Using VASP, we computed the distance to the site's neighbours and change in volume per atom of 7 point defects in crystals that contain selenium at the PBE level. The results are listed in the table.

| crystal | crystal structure | defect | mean distance to neighbours (Å) | change in volume (%) |
|---|---|---|---|---|
| SnPb4Se5 | R-3m | 6.67% Bi | 3.188 | 1.05 |
| SnSeS | C2 | Sb-doped, cell of 24 atoms | 2.982 | 0.48 |
| Cd2SeS | R-3m | 25% As | 2.886 | 1.34 |
| Cd3Te2Se | Imm2 | Bi-doped, cell of 30 atoms | 2.872 | 1.72 |
| TaPbSe2 | P-6m2 | 11.1% W | 2.575 | -0.45 |
| PdSe2 | Pa-3 | S-doped, cell of 24 atoms | 2.503 | -0.86 |
| ZnSe | wurtzite | 16.7% Al, +2% biaxial strain in the (0001) plane | 2.466 | 1.49 |

The largest change in volume per atom in the table belongs to Bi-doped Cd3Te2Se (1.72 %) and the smallest change in volume per atom to S-doped PdSe2 (-0.86 %). The distance to the site's neighbours does not follow the change in volume per atom in any clear way across the table.